For 13 crystals of four elements, the formation energy, volume per atom and band gap on the k-point mesh were calculated with PBE+U, using VASP 6.6.1, and are collected in the table below. Zero stands for any gap under 0.1 eV.

```
crystal,formation energy (eV/atom),volume per atom (Å³),gap on the k-point mesh (eV)
HfMn4Pb5O15 (Cmm2),-1.881,12.68,0.0
Ba2CoSeO6 (I4/mmm),-2.054,13.09,0.2
Eu3Ho5Cd2Rh2 (F-43m),-0.338,28.21,0.0
Ba3FeIr2O9 (P6_3/mmc),-2.167,13.82,0.0
Ta2Mn2Zn2O9 (P-3c1),-2.583,11.83,2.3
Sr2CoBi2O6 (Cmmm),-2.020,15.77,0.0
Nb2FeCo2O8 (C2/c),-2.295,11.73,2.2
BaSr2MnF10 (Cmcm),-3.478,14.67,0.9
Na4FeNi2O6 (C2/m),-1.379,13.55,0.7
VAl7Bi4O18 (P2),-2.782,12.63,1.7
Hf3MnO4F6 (Fm-3m),-3.783,11.15,3.5
YMnTeO6 (C2/c),-2.420,12.83,1.3
Li2Cr3NiO8 (R-3m),-2.031,10.32,0.6
```

As a tendency, a larger band gap on the k-point mesh goes with a smaller volume per atom. A few crystals may depart from it. The trend does not hold for BaSr2MnF10 and HfMn4Pb5O15. Although BaSr2MnF10 has the larger band gap on the k-point mesh, 0.9 eV compared with 0.0 eV, its volume per atom of 14.67 Å³ is larger than that of HfMn4Pb5O15, 12.68 Å³.